Calculated values of formation energy, maximum atomic spin moment and volume per atom for crystals that contain oxygen

Calculations with PBE+U in VASP were made for 8 crystals that contain oxygen, and the formation energy, maximum atomic spin moment and volume per atom obtained from them are listed below. No calculation was needed for the mean atomic mass, which was obtained from the formula of each crystal.

| crystal | structure | formation energy (eV/atom) | max. spin moment of an atom (μB) | volume per atom (Å³) | mean atomic mass (u) |
|---|---|---|---|---|---|
| Eu2LuTaO6 | Fm-3m | -3.58 | 6.7 | 14.33 | 76 |
| Sc3Fe2O7 | Cm | -2.94 | 4.2 | 11.89 | 30 |
| Rb2Fe2O3F2 | C2/m | -2.18 | 4.2 | 19.45 | 41 |
| Mn5Cr3O12 | R-3 | -2.07 | 4.7 | 10.27 | 31 |
| Mn5ZnO8 | F-43m | -1.94 | 4.5 | 11.56 | 33 |
| VPb3O4F | I4/mcm | -1.77 | 1.8 | 15.96 | 84 |
| Na2Co2C3O9 | Amm2 | -1.76 | 2.7 | 13.51 | 21 |
| K3MnNiO4 | Cmcm | -1.59 | 3.8 | 17.50 | 33 |

Of all the crystals listed, K3MnNiO4 had the highest formation energy and Eu2LuTaO6 the lowest. Where the maximum atomic spin moment was larger, the formation energy was mostly lower. This did not hold for Mn5Cr3O12 and Sc3Fe2O7. The maximum atomic spin moment of Mn5Cr3O12 was larger (4.7 μB against 4.2 μB), while its formation energy was higher (-2.07 eV/atom against -2.94 eV/atom). The mean formation energy was -1.87 eV/atom for the 3 crystals that contain manganese and -2.45 eV/atom for the others.